Point defects in crystals that contain lanthanum, calculated density of states near the Fermi level and maximum atomic spin moment

For 9 point defects in crystals that contain lanthanum, the table lists density of states near the Fermi level and maximum atomic spin moment as calculated at the r2SCAN level in the unnamed plane-wave code. The geometries come from a prior relaxation with PBEsol.

```
crystal,crystal structure,defect,DOS within 0.4 eV of the Fermi level (states/eV per atom),max. spin moment of an atom (μB)
LaTbCo4,F-43m,"Y-doped, cell of 24 atoms",1.14,5.84
LaNi5,P6/mmm,"Pt-doped, cell of 36 atoms",0.81,0.52
LaMn2Ge2,I4/mmm,"In-doped, cell of 25 atoms",0.73,3.32
LaNdTe6,–,"Nd vacancy, sheet, cell of 31 atoms",0.55,3.20
LaCoSi,P4/nmm,"Si-on-Co antisite, cell of 24 atoms",0.52,0.76
LaMnSi2,Cmcm,"Mn interstitial, cell of 33 atoms",0.43,2.17
LaCrAsS,P4/nmm,"La vacancy, cell of 31 atoms",0.36,3.15
KLaMoO4,P4/nmm,"Bi-doped, cell of 28 atoms",0.21,0.62
KLaTaFeO6,P4mm,"O vacancy (site 2 of 4), cell of 29 atoms",0.17,3.58
```

Y-doped LaTbCo4 has the largest maximum atomic spin moment in the table, at 5.84 μB, and Pt-doped LaNi5 the smallest, at 0.52 μB. In this set, knowing the maximum atomic spin moment of a crystal tells little about its density of states near the Fermi level.